Here are 12 films that contain gallium. We calculated their minimum direct gap, surface energy and ionisation energy with LDA, using SIESTA.

| crystal | crystal structure | film | minimum direct gap (eV) | surface energy (J/m²) | ionisation energy (eV) |
|---|---|---|---|---|---|
| AlGaAsN(11-20) | P3m1 | 7.0 Å | 0.99 | 0.25 | 4.99 |
| GaInTeS(100) | Pmn2_1 | 8.2 Å | 0.64 | 0.30 | 5.49 |
| GaInTe5(100) | I-4 | 11.9 Å | 0.88 | 0.36 | 5.28 |
| GaInBiSb(11-20) | R3m | 9.1 Å | 0.58 | 0.46 | 4.40 |
| GaInSb2(11-20) | P3m1 | 8.9 Å | 1.18 | 0.50 | 4.85 |
| GaCuSe2(110) | I-42d | 5.9 Å | 0.89 | 0.55 | 5.51 |
| GaSb(110) | zinc blende | 4.3 Å | 1.35 | 0.57 | 4.87 |
| AlGaPN(11-20) | P3m1 | 8.6 Å | 1.25 | 0.60 | 5.04 |
| GaAlAs2(010) | Cm | 11.9 Å | 1.57 | 0.81 | 5.31 |
| GaAs(110) | zinc blende | 10.0 Å | 1.10 | 0.82 | 5.06 |
| Ga2O3(100) | C2/m | 11.9 Å | 2.28 | 0.86 | 7.36 |
| LiGaO2(010) | Pna2_1 | 9.6 Å | 2.85 | 1.64 | 6.79 |

The surface energy runs from 0.25 J/m² for AlGaAsN(11-20) up to 1.64 J/m² for LiGaO2(010). Put the surface energy next to the minimum direct gap. Mostly, when one goes up, so does the other. Here's an exception. The surface energy of GaInBiSb(11-20), 0.46 J/m², is higher than the 0.25 J/m² of AlGaAsN(11-20). Even so, the minimum direct gap of GaInBiSb(11-20) is smaller: 0.58 eV, where AlGaAsN(11-20) has 0.99 eV. There are 4 crystals here that contain indium. On average their surface energy is 0.41 J/m², against 0.76 J/m² for the remaining ones.